This table holds the change in volume per atom and distance to the site's neighbours of 13 point defects in crystals that contain carbon. The numbers come from PET-OMat-S calculations run in UPET.

```
crystal    crystal structure                                                             defect  change in volume (%)  mean distance to neighbours (Å)
SiC                     Amm2  Li-doped, +3% biaxial strain in the (001) plane, cell of 32 atoms                 1.638                             2.43
Si7Ge4C                   Cm                                                           12.5% Ga                 0.041                             2.39
Zr5Sn2C3                R-3m                                          N-doped, cell of 30 atoms                −0.524                             2.33
Zr3CN                    R-3                                         Sc-doped, cell of 30 atoms                −0.106                             2.32
TiTa3C4               P4/mmm                                         Mg-doped, cell of 32 atoms                 0.529                             2.26
Si5SnC6                 P3m1                                                            5.56% P                 3.237                             2.22
Ga2CS                    R3m                                         Zn-doped, cell of 28 atoms                 0.293                             2.12
MoSiC2                P6_3mc                                                           12.5% Ta                 0.849                             2.11
Si4GeSnC4               P3m1                                          B-doped, cell of 30 atoms                 1.505                             2.00
Si4PbC5                 P3m1                                          N-doped, cell of 30 atoms                −0.191                             1.97
Si4SnC5                  R3m                                                              20% N                −0.685                             1.92
Si3GeC2                I-4m2                                                              10% N                −1.646                             1.91
LiC                     Immm                                          B-doped, cell of 32 atoms                 0.950                             1.37
```

Of all crystals in the table, Li-doped SiC has the largest distance to the site's neighbours (2.43 Å). B-doped LiC has the smallest distance to the site's neighbours (1.37 Å). In this table, distance to the site's neighbours and change in volume per atom show no clear relation. Similar distance to the site's neighbours does not mean similar change in volume per atom. Mg-doped TiTa3C4 has 2.26 Å and Si5SnC6 with 5.56% P has 2.22 Å. But the change in volume per atom is 0.529 % for Mg-doped TiTa3C4 and 3.237 % for Si5SnC6 with 5.56% P.